### Table of basal-plane product of resistivity and mean free path and basal-plane phonon-limited resistivity at 300 K for crystals that contain niobium

This entry gives basal-plane product of resistivity and mean free path and basal-plane phonon-limited resistivity at 300 K for 19 crystals that contain niobium. The values come from r2SCAN calculations in the unnamed code.

\begin{tabular}{lrr}
\hline
crystal & basal-plane product of resistivity and mean free path (×10⁻¹⁶ Ω m²) & basal-plane phonon-limited resistivity at 300 K (μΩ cm) \\
\hline
Nb2W (I4/mmm) & 5.2 & 11 \\
NbRe2 (I4/mmm) & 5.7 & 14 \\
NbB2 (I4\_1/amd) & 6.1 & 9 \\
TiNbCu (P4/nmm) & 6.3 & 22 \\
NbMo5 (P4/mmm) & 7.4 & 5 \\
NbPtRu2 (P4/mmm) & 7.7 & 11 \\
NbWC2 (P-6m2) & 8.4 & 23 \\
Nb3Cu2 (I4/mmm) & 9.0 & 19 \\
Ta2NbCN2 (P3m1) & 9.8 & 15 \\
NbPtRh2 (P4/mmm) & 9.8 & 17 \\
HfNb2C3 (P-3m1) & 11.6 & 28 \\
MgNbPt2 (P4/mmm) & 12.9 & 11 \\
TaNbGe (P3m1) & 14.5 & 24 \\
Nb2P3 (P-6m2) & 15.9 & 96 \\
TaNbN2 (P-3m1) & 16.1 & 20 \\
TaNb2MoC2 (P3m1) & 16.8 & 23 \\
TiNbAlW (P4mm) & 20.9 & 48 \\
ScNbC2 (R-3m) & 26.7 & 26 \\
NbNiGe (P6\_3mc) & 79.5 & 158 \\
\hline
\end{tabular}

The basal-plane product of resistivity and mean free path follows the basal-plane phonon-limited resistivity at 300 K in most cases. A higher basal-plane phonon-limited resistivity at 300 K tends to mean a larger basal-plane product of resistivity and mean free path. Compare TiNbCu with MgNbPt2. TiNbCu has the higher basal-plane phonon-limited resistivity at 300 K (22 μΩ cm against 11 μΩ cm), but its basal-plane product of resistivity and mean free path is smaller (6.3 ×10⁻¹⁶ Ω m² against 12.9 ×10⁻¹⁶ Ω m²). The basal-plane product of resistivity and mean free path of NbNiGe is 79.5 ×10⁻¹⁶ Ω m², the largest here. The basal-plane product of resistivity and mean free path of Nb2W is 5.2 ×10⁻¹⁶ Ω m², the smallest here.